Below are the effective hole mass, band gap and shear modulus of 15 crystals of three elements. They were calculated, not measured. The method was r2SCAN, and the program was GPAW.

```
crystal      structure  hole mass (mₑ)  band gap (eV)  shear modulus (GPa)
Al3GaOs2            C2             0.2            0.6                122.6
NbFeP     half-Heusler             0.9            0.7                115.4
TiNiGe    half-Heusler             0.8            0.8                 94.4
TiFeTe    half-Heusler             1.2            1.3                 83.6
LuNiSb    half-Heusler             0.2            0.3                 68.8
YNiSb     half-Heusler             0.2            0.4                 61.5
TiRuTe    half-Heusler             0.6            1.0                 59.5
Al4As3P          P-43m             0.3            1.7                 46.4
Al2SbAs          P-4m2             0.2            1.1                 37.9
GaAlSb2          P-4m2             0.1            0.8                 33.7
Li4BrCl3         Pm-3m             1.1            6.8                 22.8
ZnHgS2          P6_3mc             0.3            0.8                 22.6
Li4Br3Cl         Pm-3m             1.0            6.1                 20.1
NaAlTe2          I-42d             0.5            2.9                  7.9
K2IBr           P4/mmm             1.2            4.7                  7.6
```

The shear modulus ranges from 7.6 GPa for K2IBr to 122.6 GPa for Al3GaOs2. In most pairs of crystals, the one with the higher shear modulus has the smaller band gap. Compare TiFeTe with GaAlSb2. TiFeTe has the higher shear modulus of the two, 83.6 GPa against 33.7 GPa. Its band gap is still larger, 1.3 eV against 0.8 eV. This pair is an exception. Li4BrCl3 and ZnHgS2 are close in shear modulus, with 22.8 GPa and 22.6 GPa. They are far apart in band gap, with 6.8 eV and 0.8 eV.